## Band gaps across crystals that contain sulfur

For 19 crystals that contain sulfur, band gaps were calculated with G0W0@LDA, using ABINIT 10.8.3. The results are tabulated below. These calculations start from structures relaxed with PBEsol. Mean atomic mass is not a calculated result. It follows from the formula.

| crystal | mean atomic mass (u) | band gap (eV) |
|---|---|---|
| KLiH2S2 (P-4m2) | 18.7 | 4.95 |
| BeS (zinc blende) | 20.5 | 4.57 |
| K2S (antifluorite) | 36.8 | 4.13 |
| Mg2SeS (P4/mmm) | 39.9 | 3.45 |
| RbLiS (P4/nmm) | 41.5 | 4.57 |
| ZnS (wurtzite) | 48.7 | 3.47 |
| Cu4SO (P-43m) | 50.4 | 1.74 |
| Sr3SO2 (P-3m1) | 54.5 | 4.11 |
| Zn3SeS2 (P3m1) | 56.5 | 2.35 |
| Sr2SeS (P4/mmm) | 71.6 | 3.56 |
| ZnCdSeS (P3m1) | 72.2 | 1.22 |
| CdS (zinc blende) | 72.2 | 2.13 |
| Cd3SeS2 (P3m1) | 80.1 | 1.22 |
| BaHfS3 (P3m1) | 82.4 | 2.49 |
| Cd2TeS (P-4m2) | 96.1 | 1.16 |
| Ba2SeS (P4/mmm) | 96.4 | 3.07 |
| Cs2S (P6_3/mmc) | 99.3 | 3.80 |
| Cs2HgS (Heusler) | 124.6 | 2.85 |
| Pb2TeS (R-3m) | 143.5 | 0.71 |

In most pairs of crystals, the one with the higher mean atomic mass has the smaller band gap. The tendency does not hold for Cs2S and Cu4SO. Despite a higher mean atomic mass (99.3 u against 50.4 u), Cs2S has a larger band gap, 3.80 eV against 1.74 eV. The 4 crystals that contain cadmium have a mean band gap of 1.43 eV. The others average 3.32 eV.